### Calculated maximum atomic spin moment and defect formation energy for point defects in crystals that contain tin

For 8 point defects in crystals that contain tin I calculated the maximum atomic spin moment and defect formation energy with PBE, using Quantum ESPRESSO. The results are in the table.

```
crystal     crystal structure                                                                defect  max. spin moment of an atom (μB)  defect formation energy (eV)
MnAuSn           half-Heusler                                          Mn vacancy, cell of 23 atoms                               4.0                         0.420
MnSnO3                    R-3                                     Mn interstitial, cell of 41 atoms                               4.0                         2.856
HfSnO4                   Cmmm                                          Hf vacancy, cell of 23 atoms                               0.6                        16.931
Si2GeSnO8                Cmmm                                          Si vacancy, cell of 23 atoms                               0.5                        12.808
SiSn3O8                  C2/m                            Sn vacancy (site 2 of 2), cell of 35 atoms                               0.5                        10.004
MgSnN2                   P3m1  Mg vacancy, −2% biaxial strain in the (0001) plane, cell of 35 atoms                               0.4                         6.101
Zn2GeSnO6                  R3                                   Zn-on-Ge antisite, cell of 40 atoms                               0.2                         3.955
Zn2HgSn3P6              P-4m2                            Sn vacancy (site 2 of 2), cell of 23 atoms                               0.0                         4.281
```

In this set, knowing the defect formation energy of a crystal tells me little about its maximum atomic spin moment. Defect energies are for neutral defects, with atoms exchanged with the pure elements.